Below are 20 point defects in crystals that contain aluminium, each with its density of states near the Fermi level, distance to the site's neighbours and change in volume per atom as calculated with r2SCAN in the unnamed code.

```
crystal,crystal structure,defect,DOS within 0.4 eV of the Fermi level (states/eV per atom),mean distance to neighbours (Å),change in volume (%)
Al5GaAs2P4,Cm,"Te-doped, cell of 36 atoms",0.14,2.8024,2.4
LuAl7Au3,R-3c,"Li-doped, cell of 44 atoms",0.18,2.5705,-0.2
AlGaW2B2,Amm2,"Zn-doped, cell of 30 atoms",0.19,2.3060,0.0
ZrHfAl4C5,R3m,"Hg-doped, cell of 33 atoms",0.19,2.2577,2.7
Al5Mo,R-3c,"Ta-doped, cell of 48 atoms",0.22,2.7950,0.6
Al3Ni2,P-3m1,"Sn-doped, cell of 30 atoms",0.25,2.7415,1.6
TiNbAl6,C2/m,"Ge-doped, cell of 24 atoms",0.26,2.8249,-0.4
Al3Ru4Mo,I4/mmm,"Cu-doped, cell of 32 atoms",0.30,2.6355,-0.1
La2Al7Cu,P4mm,10% Ba,0.31,3.4715,0.9
Al3GaIn2As6,C2/m,"Cd-doped, cell of 36 atoms",0.34,2.9104,-0.2
Al4CuIr,R-3m,"Pt-doped, cell of 24 atoms",0.35,2.5522,0.3
AlNi,CsCl type,"Si-doped, cell of 32 atoms",0.36,2.5717,1.1
Al2NiPt,I4/mmm,"Au-doped, cell of 32 atoms",0.38,2.8067,0.8
Al2NiRu,Heusler,"Si-doped, cell of 32 atoms",0.38,2.4803,-0.4
La2Al2I,P6_3/mmc,25% S,0.42,3.1304,-2.9
AlTlNi6N2,P4/mmm,8.33% Zn,0.45,1.9978,2.5
Al2GaCo3,P4/mmm,"Hg-doped, cell of 24 atoms",0.46,2.5646,2.8
Al4Ni3Rh,P4/mmm,"Co-doped, cell of 32 atoms",0.47,2.4613,-0.2
TiAl,P4/mmm,"Si-doped, cell of 32 atoms",0.76,2.7917,-0.8
AlRu,CsCl type,"Pd-doped, cell of 32 atoms",0.76,2.5981,0.7
```

No clear link between the density of states near the Fermi level and the change in volume per atom shows up in these rows.